# Calculated longitudinal speed of sound and mean nearest-neighbour distance of crystals of two elements

The following table holds calculated longitudinal speed of sound and mean nearest-neighbour distance for 12 crystals of two elements. The calculations used CHGNet 0.3.0 and were run in the chgnet package.

\begin{tabular}{lrrr}
\hline
crystal & structure & longitudinal speed of sound (km/s) & mean nearest-neighbour distance (Å) \\
\hline
BAs & zinc blende & 5.2 & 2.10 \\
TmMg3 & Cu3Au type & 3.7 & 3.28 \\
NbW2 & Fmmm & 4.8 & 2.75 \\
Rb2Se & antifluorite & 3.0 & 3.51 \\
ScP & rock salt & 5.6 & 2.67 \\
Si3N4 & I-43d & 10.7 & 1.76 \\
Ga2O3 & R-3 & 6.1 & 1.94 \\
GaP & R-3m & 4.5 & 2.36 \\
Be5Au & F-43m & 4.9 & 2.28 \\
Mg2Ni & antifluorite & 4.8 & 2.65 \\
WO3 & P4/nmm & 6.4 & 1.88 \\
Be5Pt & F-43m & 5.4 & 2.23 \\
\hline
\end{tabular}

Of the crystals in the table, Rb2Se has the largest mean nearest-neighbour distance, 3.51 Å, and Si3N4 the smallest mean nearest-neighbour distance, 1.76 Å. On the whole, a higher longitudinal speed of sound goes with a smaller mean nearest-neighbour distance. The tendency does not hold for ScP and Be5Au. Although ScP has a higher longitudinal speed of sound (5.6 km/s, compared with 4.9 km/s), its mean nearest-neighbour distance is larger: 2.67 Å against 2.28 Å.